### Maximum atomic spin moments computed for crystals of three elements

15 crystals of three elements were calculated with HSE06 in the unnamed plane-wave code. The table gives their maximum atomic spin moments. Before the calculations, each structure was relaxed using PBEsol. Unlike the other columns, mean atomic mass follows directly from the formula.

```
crystal    structure  max. spin moment of an atom (μB)  mean atomic mass (u)
GdGaO3          C2/m                              6.87                  55.0
DyTaO4          P2/c                              4.94                  67.9
GaFeO3           R32                              4.01                  34.7
NaCrS2          R-3m                              2.84                  34.8
Fe6Ge2B        P-62m                              2.74                  54.6
Al3Fe4Ni        Cmmm                              2.69                  45.4
TiCo2O4       spinel                              2.64                  32.8
TiCoO3           R-3                              2.58                  31.0
Zn3CoO4           Pm                              2.46                  39.9
ZrCrN2         P-3m1                              2.37                  42.8
Ta5Cr5N12       P321                              2.37                  60.6
CoNiPt4       P4/nmm                              2.36                 149.7
V3CrO8          Cmmm                              2.30                  27.7
Ni2Cu2N       P4/mmm                              0.93                  51.7
Cu2As2O7        C2/m                              0.78                  35.4
```

The maximum atomic spin moment is largest for GdGaO3 at 6.87 μB and smallest for Cu2As2O7 at 0.78 μB. In this set, maximum atomic spin moment shows no clear dependence on mean atomic mass. GdGaO3: mean atomic mass 55.0 u, maximum atomic spin moment 6.87 μB. Fe6Ge2B: mean atomic mass 54.6 u, maximum atomic spin moment 2.74 μB. Close in mean atomic mass, far apart in maximum atomic spin moment.